The table contains 20 crystals of space group I4/mmm together with their effective hole mass and density, which were calculated with PBE in CP2K.

| crystal | hole mass (mₑ) | density (g/cm³) |
|---|---|---|
| Bi2SeO2 | 0.5 | 9.00 |
| Lu2MgO4 | 1.3 | 8.73 |
| Zr2Pb3O7 | 0.6 | 8.18 |
| Li2Ta2PbO7 | 1.0 | 7.89 |
| Pb5Te4S | 0.1 | 7.67 |
| CdPb2F6 | 1.1 | 7.23 |
| SrLi2Ta2O7 | 1.6 | 6.59 |
| Ba4ZrHfTi2O12 | 1.2 | 6.51 |
| La2MgO4 | 2.0 | 6.20 |
| Y2GaN3 | 0.4 | 5.88 |
| Zr2Pb3S7 | 0.9 | 5.57 |
| Sr2SnO4 | 1.4 | 5.41 |
| Sc2AlInN4 | 0.5 | 5.30 |
| YSc2GaN4 | 0.4 | 5.22 |
| Sc2SeO2 | 0.5 | 4.44 |
| MgSc2O4 | 1.1 | 3.77 |
| Sc2SO2 | 0.6 | 3.59 |
| NaAgSe | 1.0 | 3.51 |
| RbAgS | 1.4 | 3.27 |
| Na2NiO2 | 2.9 | 2.32 |

Across the table, the effective hole mass did not follow the density in any clear way. The largest effective hole mass in the table was found for Na2NiO2, at 2.9 mₑ, while the smallest effective hole mass was that of Pb5Te4S, at 0.1 mₑ. Splitting the table into the 3 crystals that contain nitrogen and the rest gave a mean effective hole mass of 0.4 mₑ for the first group and 1.1 mₑ for the second.